### A computational survey of formation energy and lattice parameter a in crystals of space group P312 that contain oxygen

Calculated values of the formation energy and lattice parameter a are presented for 12 crystals of space group P312 that contain oxygen. The calculations were carried out with VASP 6.6.1 at the PBEsol level. The mean atomic mass listed in the table is obtained from the composition alone and not from the calculations.

| crystal | formation energy (eV/atom) | a (Å) | mean atomic mass (u) |
|---|---|---|---|
| Si3GeO8 | −2.570 | 5.08 | 24 |
| Ti3O | −1.492 | 5.10 | 40 |
| AlGaIn2O4 | −1.891 | 5.11 | 49 |
| PbSbAsO6 | −1.438 | 5.14 | 56 |
| ScAlCu2O4 | −2.258 | 5.25 | 33 |
| SnSiO4 | −2.090 | 5.32 | 35 |
| BaWMoO6 | −2.345 | 5.34 | 57 |
| InAg5PO6 | −0.844 | 5.45 | 60 |
| InAg5AsO6 | −0.706 | 5.57 | 63 |
| Zr4Al2CO | −1.153 | 5.61 | 56 |
| InAg5SbO6 | −0.783 | 5.68 | 67 |
| InAg5BiO6 | −0.664 | 5.86 | 74 |

Of the crystals considered, InAg5BiO6 has the largest lattice parameter a, at 5.86 Å, whereas Si3GeO8 has the smallest, at 5.08 Å. A higher mean atomic mass is, for the most part, accompanied by a larger lattice parameter a. One exception is Ti3O relative to ScAlCu2O4. The mean atomic mass is 40 u for Ti3O and 33 u for ScAlCu2O4, but the lattice parameter a of Ti3O, 5.10 Å, is smaller than the 5.25 Å of ScAlCu2O4. The series InAg5PO6 5.45 Å, InAg5AsO6 5.57 Å, InAg5SbO6 5.68 Å, InAg5BiO6 5.86 Å differs only in one element, taken from successive rows of the same group, and shows a steady increase in the lattice parameter a. A mean lattice parameter a of 5.64 Å is obtained for the 4 crystals that contain silver, as opposed to 5.24 Å for the rest of the set.